Calculated work function and density of states near the Fermi level of films with (110) faces

The following values of work function and density of states near the Fermi level for 9 films with (110) faces are calculated, not measured. The calculations used PBEsol as implemented in VASP. The geometries come from an earlier relaxation with PBE.

```
crystal       crystal structure    film  work function (eV)  DOS within 0.2 eV of the Fermi level (states/eV per atom)
Cu(110)                     fcc   9.0 Å                 4.5                                                        0.4
Al2CuRu(110)             P4/mmm   8.7 Å                 4.8                                                        0.4
PdPtSi(110)        half-Heusler  10.1 Å                 5.1                                                        0.4
Ti2AlCu(110)               Pmmm   9.3 Å                 4.4                                                        1.2
Pd(110)                     fcc   4.2 Å                 4.7                                                        2.7
PdIr(110)                P4/mmm   7.8 Å                 5.4                                                        1.4
CoAu(110)                P4/mmm   9.8 Å                 5.0                                                        1.5
NiSi2(110)             fluorite  17.3 Å                 4.7                                                        0.3
Mo(110)                     bcc  17.9 Å                 4.7                                                        0.8
```

In terms of density of states near the Fermi level, Pd(110) comes top with 2.7 states/eV per atom and NiSi2(110) bottom with 0.3 states/eV per atom. The density of states near the Fermi level and the work function do not appear to be related in any consistent way here. Crystals that contain palladium, of which there are 3, have a mean density of states near the Fermi level of 1.5 states/eV per atom. The rest average 0.8 states/eV per atom.